Shear modulus and Debye temperature of crystals that contain manganese

The table lists the shear modulus and Debye temperature of 9 crystals that contain manganese. All values were calculated with MACE-MPA-0 in MACE 0.3.16.

| crystal | structure | shear modulus (GPa) | elastic Debye temperature (K) |
|---|---|---|---|
| MgMn2CdO4 | Pm | 25.02 | 326 |
| MnCo3 | P-6m2 | 91.53 | 481 |
| Ti2MnAl2FePd2 | P-4m2 | 60.56 | 405 |
| MnFe2Pd3 | Pmmm | 67.32 | 368 |
| MnFeNi5Pd | P4/mmm | 93.17 | 471 |
| Mn2Si5 | P4/mmm | 76.70 | 583 |
| MnZn5O6 | Cm | 35.60 | 376 |
| MnSb4 | C2/m | 22.85 | 204 |
| Ti2MnCdO6 | R3 | 56.19 | 490 |

- At the top of the range in Debye temperature stands Mn2Si5, with 583 K. At the bottom stands MnSb4, with 204 K.
- A tendency is seen between shear modulus and Debye temperature. Where the shear modulus is higher, the Debye temperature is mostly higher too.
- One exception is MnFe2Pd3 compared with Ti2MnCdO6: MnFe2Pd3 has the higher shear modulus of the two (67.32 GPa against 56.19 GPa), yet its Debye temperature is lower (368 K against 490 K).